### Table of band gap and formation energy for crystals that contain tellurium

The following table holds calculated values. It gives the band gap and formation energy for 7 crystals that contain tellurium. The calculations used PBE in VASP.

| crystal | structure | band gap (eV) | formation energy (eV/atom) |
|---|---|---|---|
| NaBTe2 | Amm2 | 0.000 | -0.05 |
| FeNiTeSe | P3m1 | 0.000 | -0.06 |
| AlGaInTe2S2 | Pm | 0.000 | -0.39 |
| MgCd3HgTe5 | Imm2 | 0.502 | -0.48 |
| Zn3Te2Se | Cmc2_1 | 0.953 | -0.53 |
| Sc4GeSnTe8 | C222 | 0.278 | -0.83 |
| CsGaTeS | Cc | 2.225 | -0.89 |

In most cases, the crystal with the larger band gap has the lower formation energy. Compare MgCd3HgTe5 with Sc4GeSnTe8. The band gap is larger for MgCd3HgTe5 (0.502 eV against 0.278 eV). The formation energy is higher for MgCd3HgTe5 (-0.48 eV/atom against -0.83 eV/atom). This runs against the tendency. NaBTe2 has the highest formation energy in the table, at -0.05 eV/atom. CsGaTeS has the lowest, at -0.89 eV/atom.